### Crystals that contain cadmium: mean nearest-neighbour distance and density

For 15 crystals that contain cadmium, PBE+D3(BJ) calculations in SIESTA yield the mean nearest-neighbour distance and density shown in the table. We take the mean atomic mass from the formula. It is not a calculation result.

| crystal | structure | mean nearest-neighbour distance (Å) | mean atomic mass (u) | density (g/cm³) |
|---|---|---|---|---|
| Cd2TeS | P6_3mc | 2.59 | 96.1 | 5.5 |
| MgZn2CdS4 | P3m1 | 2.39 | 49.5 | 3.7 |
| ZnCd3Se4 | P-43m | 2.53 | 89.8 | 5.6 |
| Cd2TeSe | R3m | 2.68 | 107.8 | 5.7 |
| Zn3CdSe4 | P-43m | 2.48 | 78.1 | 5.4 |
| ZnCdO2 | P3m1 | 2.04 | 52.4 | 6.1 |
| MgZnCdS2O | Cmc2_1 | 2.23 | 47.0 | 4.2 |
| ZnCdO2 | Pmc2_1 | 2.04 | 52.4 | 6.1 |
| CdS | zinc blende | 2.54 | 72.2 | 4.7 |
| MgZnCd2Se4 | Imm2 | 2.56 | 78.8 | 4.8 |
| MgCdO2 | R-3m | 2.20 | 42.2 | 6.2 |
| MgZn3Cd2O6 | C2 | 2.02 | 45.1 | 5.6 |
| MgZn6CdO8 | Cm | 2.00 | 41.1 | 5.4 |
| CdHgS2 | P3m1 | 2.56 | 94.3 | 6.0 |
| CdSnO3 | Pnma | 2.14 | 55.8 | 7.4 |

Cd2TeSe has the largest mean nearest-neighbour distance in the table, at 2.68 Å, and MgZn6CdO8 the smallest, at 2.00 Å. A higher mean atomic mass usually goes with a larger mean nearest-neighbour distance in this set. One exception is CdSnO3 compared with MgZn2CdS4. Its mean atomic mass is higher (55.8 u against 49.5 u), while its mean nearest-neighbour distance is smaller (2.14 Å against 2.39 Å). We see a further exception in ZnCdO2 (P3m1) versus MgZnCdS2O. The mean atomic mass of ZnCdO2 (P3m1) is higher (52.4 u against 47.0 u for MgZnCdS2O), and still the mean nearest-neighbour distance of ZnCdO2 (P3m1) is smaller, at 2.04 Å against 2.23 Å.